Using PBE in GPAW 26.7.0, we calculated the outward shift of the neighbours, defect formation energy and maximum shift of a host atom of 11 zirconium vacancies, and the results are collected in the table below.

```
crystal	crystal structure	defect	mean outward shift of neighbours (Å)	defect formation energy (eV)	max. shift of a host atom (Å)
ZrMo2	cubic Laves	Zr vacancy, cell of 23 atoms	-0.012	4.996	0.0
ZrN	rock salt	Zr vacancy, cell of 31 atoms	0.065	3.042	0.1
ZrOs	CsCl type	Zr vacancy, cell of 31 atoms	0.045	4.503	0.1
ZrC	rock salt	Zr vacancy, cell of 31 atoms	0.105	8.983	0.1
ZrHfGe2S2	P4mm	Zr vacancy, cell of 23 atoms	0.004	3.441	0.1
Zr3CN2	I4/mmm	Zr vacancy (next to 4 C and 2 N), cell of 29 atoms	0.079	5.854	0.1
BaZrO3	cubic perovskite	Zr vacancy, cell of 39 atoms	0.111	15.766	0.1
Zr2Ag	I4/mmm	Zr vacancy, cell of 26 atoms	-0.047	2.283	0.1
Zr2SiGeO8	Cmm2	Zr vacancy (site 2 of 2), cell of 23 atoms	0.117	14.908	0.2
ZrSiO4	I4_1/a	Zr vacancy, cell of 23 atoms	0.146	16.477	0.3
Zr3GeO8	I-42m	Zr vacancy (8-fold site), cell of 23 atoms	0.180	16.595	0.3
```

No crystal in the table has an outward shift of the neighbours above that of the Zr vacancy in Zr3GeO8, which comes to 0.180 Å, and none falls below that of the Zr vacancy in Zr2Ag, at −0.047 Å. As a loose trend, the defect formation energy is higher in those crystals whose outward shift of the neighbours is larger. One pair that breaks the pattern is the Zr vacancy in ZrN and the Zr vacancy in ZrMo2. Although the Zr vacancy in ZrN has a larger outward shift of the neighbours (0.065 Å, compared with −0.012 Å for the Zr vacancy in ZrMo2), its defect formation energy is lower (3.042 eV, compared with 4.996 eV). Averaged over the 4 crystals that contain oxygen, the outward shift of the neighbours is 0.139 Å. For the others, it is 0.034 Å.